A table of Young's modulus and transverse speed of sound for crystals that contain copper

The table below lists the Young's modulus and transverse speed of sound of 13 crystals that contain copper, all calculated with MACE-MPA-0 in MACE.

| crystal | Young's modulus (GPa) | transverse speed of sound (km/s) |
|---|---|---|
| TiAlCoCu (Pmmm) | 150.65 | 2.997 |
| Al8Cu3Ir (C2) | 116.91 | 2.823 |
| CoCu (C2/m) | 183.65 | 2.788 |
| MgCuO2 (P-4m2) | 96.51 | 2.772 |
| GaInCu2O4 (P-6m2) | 118.64 | 2.705 |
| CoCu3 (Cmcm) | 143.74 | 2.481 |
| Co2CuW (P3m1) | 167.94 | 2.285 |
| CoCuAgIr (P3m1) | 151.60 | 2.137 |
| Ni2Cu3AgSn2 (Amm2) | 100.29 | 2.010 |
| CuRh2Te4 (spinel) | 60.19 | 1.693 |
| CuSeCN (R3m) | 27.07 | 1.654 |
| CuAg2Sn (Pmn2_1) | 49.11 | 1.379 |
| CuAgO (Cmme) | 11.73 | 0.778 |

Across the table, the Young's modulus ranges from 11.73 GPa for CuAgO to 183.65 GPa for CoCu. The transverse speed of sound tends to follow the Young's modulus, being higher for most crystals whose Young's modulus is higher.

Co2CuW and Al8Cu3Ir run against this tendency. Although the Young's modulus of Co2CuW is higher, 167.94 GPa as against 116.91 GPa, its transverse speed of sound (2.285 km/s) is lower than that of Al8Cu3Ir (2.823 km/s). The mean Young's modulus is 159.52 GPa among the 5 crystals that contain cobalt and 72.56 GPa among those that do not.